## Density, formation energy and minimum direct gap of crystals of space group P4/mmm

Calculations with PBE in Quantum ESPRESSO 7.5 were carried out for 11 crystals of space group P4/mmm, and the resulting density, formation energy and minimum direct gap are tabulated below. Mean atomic masses are taken from the chemical formula and are not results of the calculations.

| crystal | mean atomic mass (u) | density (g/cm³) | formation energy (eV/atom) | minimum direct gap (eV) |
|---|---|---|---|---|
| SrZrAl2O6 | 32.9 | 5.29 | -2.8945 | 2.32 |
| Ca2ZrSnO6 | 38.6 | 4.65 | -2.5651 | 2.87 |
| Ca2ScTaO6 | 40.2 | 5.10 | -3.0442 | 2.13 |
| LuYSc2O6 | 45.0 | 5.86 | -2.9893 | 2.55 |
| WMoO6 | 47.0 | 5.57 | -1.9834 | 0.27 |
| Ba2NbAlO6 | 49.1 | 6.16 | -2.8704 | 0.86 |
| BaZr2PbO6 | 62.3 | 6.94 | -2.8645 | 3.37 |
| CsYHf2O6 | 67.5 | 7.87 | -3.0942 | 3.33 |
| CsSnBrCl2 | 80.5 | 3.58 | -1.4377 | 0.67 |
| RbSrIBr2 | 92.0 | 3.28 | -1.9424 | 3.85 |
| CsPbIBr2 | 125.4 | 4.49 | -1.3074 | 1.55 |

Crystals with a higher formation energy tend to have a lower density. BaZr2PbO6 does not follow this tendency. Compared with Ca2ScTaO6, it has the higher formation energy (-2.8645 eV/atom against -3.0442 eV/atom), but the higher density (6.94 g/cm³ against 5.10 g/cm³). CsPbIBr2 is also an exception. Although a higher formation energy is recorded for CsPbIBr2 than for RbSrIBr2 (-1.3074 eV/atom vs. -1.9424 eV/atom), a higher density is obtained for it (4.49 g/cm³ vs. 3.28 g/cm³). A similar formation energy does not imply a similar density: Ca2ScTaO6 and CsYHf2O6 have -3.0442 eV/atom and -3.0942 eV/atom but 5.10 g/cm³ and 7.87 g/cm³. The 3 crystals that contain bromine have a mean density of 3.78 g/cm³, the others one of 5.93 g/cm³. The highest density in the table is found for CsYHf2O6 (7.87 g/cm³), the lowest for RbSrIBr2 (3.28 g/cm³). PBE usually gives slightly larger volumes than are measured, which leads to densities that are slightly too low. Calculations of this kind do not establish that every crystal listed can be synthesised, and some are known only as hypothetical structures.